For 7 point defects in crystals that contain zinc, the substitution energy and distance to the site's neighbours were calculated with r2SCAN, using the unnamed code, and are given below.

| crystal | crystal structure | defect | substitution energy (eV) | mean distance to neighbours (Å) |
|---|---|---|---|---|
| MgZn3O4 | Cm | Ga-doped, −2.4% biaxial strain in the (11-20) plane, cell of 32 atoms | 0.247 | 1.875 |
| Cu2ZnSnSe4 | I-4 | Pt-doped, cell of 40 atoms | 1.742 | 2.450 |
| ZnHg2Te3 | C2 | Al-doped, cell of 24 atoms | 0.158 | 2.664 |
| ZnO | zinc blende | Pt-doped, cell of 32 atoms | 5.686 | 2.171 |
| ZnS | P6_3mc | Hf-doped, cell of 32 atoms | 1.775 | 2.469 |
| Zn3CdHg4Te8 | R3m | Au-doped, cell of 48 atoms | 0.620 | 2.711 |
| Mg2ZnCdO4 | Pmm2 | B-doped, cell of 32 atoms | 0.964 | 1.883 |

The distance to the site's neighbours ranged from 1.875 Å for Ga-doped MgZn3O4 to 2.711 Å for Au-doped Zn3CdHg4Te8. The distances to the site's neighbours did not follow the substitution energies in any clear way. Defect energies were for neutral defects, with atoms exchanged with the pure elements.